**Calculated mean nearest-neighbour distance and surface energy of films that contain zinc**

This table holds calculated values of the mean nearest-neighbour distance and surface energy for 14 films that contain zinc. All calculations used Stillinger-Weber and were run in LAMMPS 22 Jul 2025.

```
crystal	crystal structure	film	mean nearest-neighbour distance (Å)	surface energy (J/m²)
ZnHg2Te3(010)	Imm2	20.6 Å	2.697	0.437
ZnHgTeSe(11-20)	P3m1	10.8 Å	2.550	0.627
Zn5HgTe6(010)	Cm	19.5 Å	2.653	0.704
ZnTe(110)	zinc blende	17.1 Å	2.642	0.720
ZnCdTeSe(11-20)	R3m	6.6 Å	2.547	0.748
Zn5Te3Se2(11-20)	R3m	8.4 Å	2.544	0.760
ZnCdSe2(11-20)	P3m1	8.4 Å	2.493	0.830
Zn2CdSe3(010)	Imm2	18.7 Å	2.483	0.906
ZnCdSeS(11-20)	P3m1	8.1 Å	2.425	0.927
ZnSe(110)	zinc blende	12.0 Å	2.455	0.950
Zn2CdSeS2(100)	Imm2	8.0 Å	2.395	0.987
CdZnS2(11-20)	R3m	9.9 Å	2.387	1.009
Zn4SeS3(010)	Cm	9.6 Å	2.364	1.101
Zn2CdS3(100)	Cmc2_1	11.9 Å	2.375	1.128
```

The surface energy ranges from 0.437 J/m² for ZnHg2Te3(010) to 1.128 J/m² for Zn2CdS3(100). As a rule, the surface energy tends to be lower where the mean nearest-neighbour distance is larger. Against the tendency, the surface energy of Zn5HgTe6(010) is higher than that of ZnHgTeSe(11-20) (0.704 J/m² against 0.627 J/m²), even though Zn5HgTe6(010) has the larger mean nearest-neighbour distance (2.653 Å against 2.550 Å).